**Crystals with the rock-salt structure: lattice parameter a, band gap and density**

I ran PBE+D3 calculations in SIESTA for 18 crystals with the rock-salt structure. The table gives their lattice parameter a, band gap and density.

```json
[
  {"crystal": "RbI", "a (Å)": 7.4061, "band gap (eV)": 3.863, "density (g/cm³)": 3.5},
  {"crystal": "RbBr", "a (Å)": 7.0146, "band gap (eV)": 4.288, "density (g/cm³)": 3.2},
  {"crystal": "KBr", "a (Å)": 6.6828, "band gap (eV)": 4.512, "density (g/cm³)": 2.7},
  {"crystal": "SrTe", "a (Å)": 6.6630, "band gap (eV)": 2.053, "density (g/cm³)": 4.8},
  {"crystal": "NaI", "a (Å)": 6.4067, "band gap (eV)": 3.945, "density (g/cm³)": 3.8},
  {"crystal": "BaS", "a (Å)": 6.4045, "band gap (eV)": 2.326, "density (g/cm³)": 4.3},
  {"crystal": "SrSe", "a (Å)": 6.2567, "band gap (eV)": 2.490, "density (g/cm³)": 4.5},
  {"crystal": "AgI", "a (Å)": 6.0993, "band gap (eV)": 0.753, "density (g/cm³)": 6.9},
  {"crystal": "CsF", "a (Å)": 6.0319, "band gap (eV)": 5.395, "density (g/cm³)": 4.6},
  {"crystal": "NaBr", "a (Å)": 5.9699, "band gap (eV)": 4.302, "density (g/cm³)": 3.2},
  {"crystal": "MgTe", "a (Å)": 5.9497, "band gap (eV)": 0.410, "density (g/cm³)": 4.8},
  {"crystal": "CaSe", "a (Å)": 5.9168, "band gap (eV)": 2.194, "density (g/cm³)": 3.8},
  {"crystal": "RbF", "a (Å)": 5.6931, "band gap (eV)": 5.601, "density (g/cm³)": 3.8},
  {"crystal": "MgSe", "a (Å)": 5.4940, "band gap (eV)": 1.880, "density (g/cm³)": 4.1},
  {"crystal": "LiCl", "a (Å)": 5.1079, "band gap (eV)": 6.513, "density (g/cm³)": 2.1},
  {"crystal": "CaO", "a (Å)": 4.8048, "band gap (eV)": 3.618, "density (g/cm³)": 3.4},
  {"crystal": "MgO", "a (Å)": 4.2344, "band gap (eV)": 4.507, "density (g/cm³)": 3.5},
  {"crystal": "LiF", "a (Å)": 4.0232, "band gap (eV)": 9.018, "density (g/cm³)": 2.6}
]
```

Band gap and density mostly move in opposite directions. Where the band gap is larger, the density is usually lower. CsF is one case that doesn't fit. Its band gap of 5.395 eV is larger than the 3.618 eV of CaO. Its density of 4.6 g/cm³ is higher than the 3.4 g/cm³ of CaO. A further case is RbF next to RbBr. The band gap is 5.601 eV for RbF and 4.288 eV for RbBr, which makes it larger for RbF. The density of RbF, at 3.8 g/cm³, is still higher than that of RbBr, at 3.2 g/cm³.